The table collects the calculated ionisation energy, band gap and electron affinity of 19 single layers, obtained with LDA as implemented in GPAW 26.7.0. The geometries used here had been obtained beforehand by relaxation with r2SCAN.

| crystal | ionisation energy (eV) | band gap (eV) | electron affinity (eV) |
|---|---|---|---|
| CdMoSO6 | 8.92 | 2.763 | 6.15 |
| ScTeCl | 7.03 | 1.948 | 5.09 |
| ZrHfSn2S8 | 6.80 | 1.194 | 5.61 |
| HfSn3S8 | 6.79 | 0.654 | 6.13 |
| ZrSnS4 | 6.76 | 0.216 | 6.54 |
| HfSnS4 | 6.75 | 0.228 | 6.52 |
| WMoS4 | 6.08 | 1.651 | 4.42 |
| GeSnSe4 | 6.04 | 0.192 | 5.85 |
| Pt3Se4S2 | 5.96 | 1.282 | 4.67 |
| VReS4 | 5.80 | 1.012 | 4.79 |
| GaSe | 5.78 | 1.768 | 4.01 |
| SnO | 5.70 | 2.953 | 2.75 |
| Mo2TeS3 | 5.68 | 1.377 | 4.31 |
| Ga3TeSe2 | 5.68 | 1.527 | 4.15 |
| WMo2Se6 | 5.56 | 1.432 | 4.13 |
| Bi2Sb2Te4SeS | 5.40 | 0.603 | 4.79 |
| GaTe | 5.28 | 1.438 | 3.84 |
| BiAs5Te7Se2 | 5.26 | 0.425 | 4.84 |
| PbO | 4.96 | 2.591 | 2.37 |

In most cases, the electron affinity is larger where the ionisation energy is higher. The tendency does not hold for GaSe and BiAs5Te7Se2. With an ionisation energy of 5.78 eV, GaSe exceeds BiAs5Te7Se2 (5.26 eV), but its electron affinity, 4.01 eV, is smaller than that of BiAs5Te7Se2, 4.84 eV. Values of the ionisation energy range from 4.96 eV for PbO to 8.92 eV for CdMoSO6. Despite almost equal ionisation energies, 5.80 eV for VReS4 and 5.70 eV for SnO, the two differ markedly in electron affinity: 4.79 eV against 2.75 eV. Averaged over the 10 crystals that contain sulfur, the ionisation energy is 6.49 eV. For the other crystals, the average is 5.70 eV.